Calculated electron affinity, ionisation energy and band gap of films with (010) faces

Below are the electron affinity, ionisation energy and band gap of 14 films with (010) faces, obtained from HSE06@PBE calculations in GPAW 26.7.0. Geometries come from a separate, earlier relaxation with PBEsol.

| crystal | crystal structure | film | electron affinity (eV) | ionisation energy (eV) | band gap (eV) |
|---|---|---|---|---|---|
| AgBi2S3Cl(010) | P2_1/m | 7.9 Å | 4.030 | 5.92 | 1.9 |
| AlBN2(010) | Cm | 5.4 Å | 2.579 | 5.92 | 3.3 |
| Al3Ga2InAs6(010) | Cm | 12.2 Å | 3.970 | 5.51 | 1.5 |
| GaAlN2(010) | Cm | 6.3 Å | 3.171 | 6.77 | 3.6 |
| Ga3InN4(010) | Cm | 4.9 Å | 4.284 | 6.27 | 2.0 |
| GaInAsP(010) | Cm | 6.1 Å | 4.527 | 5.49 | 1.0 |
| Cd2SnO4(010) | Pbam | 14.9 Å | 5.221 | 7.12 | 1.9 |
| BaGa2As2(010) | P2_1/c | 19.7 Å | 2.413 | 3.83 | 1.4 |
| SnSiO4(010) | P2_1/c | 9.1 Å | 5.458 | 9.19 | 3.7 |
| Ag3SnP7(010) | P2_1/m | 16.5 Å | 4.845 | 5.46 | 0.6 |
| ZnCd3Se4(010) | Cm | 6.3 Å | 3.731 | 6.42 | 2.7 |
| Si5Ge(010) | Imm2 | 5.8 Å, H-capped | 2.958 | 5.08 | 2.1 |
| Ge2SnTe3(010) | Cm | 8.5 Å | 3.738 | 4.67 | 0.9 |
| Al3AsP2(010) | Imm2 | 17.6 Å | 4.301 | 5.94 | 1.6 |

Ordered by band gap, the crystals fall roughly into the same order of ionisation energy. One departure from this trend concerns AlBN2(010) and Cd2SnO4(010). Although the band gap of AlBN2(010) is larger (3.3 eV versus 1.9 eV), its ionisation energy is lower (5.92 eV versus 7.12 eV). At the top of the band gap scale stands SnSiO4(010) with 3.7 eV, at the bottom Ag3SnP7(010) with 0.6 eV.